Crystals that contain hydrogen compared by minimum direct gaps

With HSE06@PBE in GPAW, we calculate the minimum direct gaps of 17 crystals that contain hydrogen and list them below. All structures here are relaxed beforehand with PBE. The formula gives the mean atomic mass directly, independent of the calculations.

```
crystal,structure,minimum direct gap (eV),mean atomic mass (u)
RbPH2O4,P2_1/c,6.89,23
CaHClO,P6_3mc,6.68,23
AsH4F,P6_3mc,5.96,16
LiTaNbHO6,R3,5.60,38
SrHCl,P4/nmm,5.12,41
K2PtH6,Fm-3m,5.12,31
Na2HCl,R-3m,5.11,21
NaNb2HO6,R3,4.76,31
AlH3,Pnnm,4.42,8
BaH2,P-62m,4.40,46
BaHBr,P4/nmm,4.22,73
CdHClO,P6_3mc,3.84,41
Rb3NaH4,Pmmm,3.34,35
Mg2InTlH6,P4/mmm,2.59,37
NaAgHI,P4mm,2.29,65
Ag2HBr,P4/nmm,2.07,74
Ag3HBr2,P-3m1,1.55,81
```

Crystals with a larger minimum direct gap mostly have a lower mean atomic mass. Compare LiTaNbHO6 and AlH3. The minimum direct gap of LiTaNbHO6 is larger, 5.60 eV against 4.42 eV, but its mean atomic mass is higher: 38 u against 8 u. The 3 crystals that contain silver have a mean minimum direct gap of 1.97 eV, while the others average 4.86 eV. We find the largest minimum direct gap for RbPH2O4, at 6.89 eV, and the smallest minimum direct gap for Ag3HBr2, at 1.55 eV.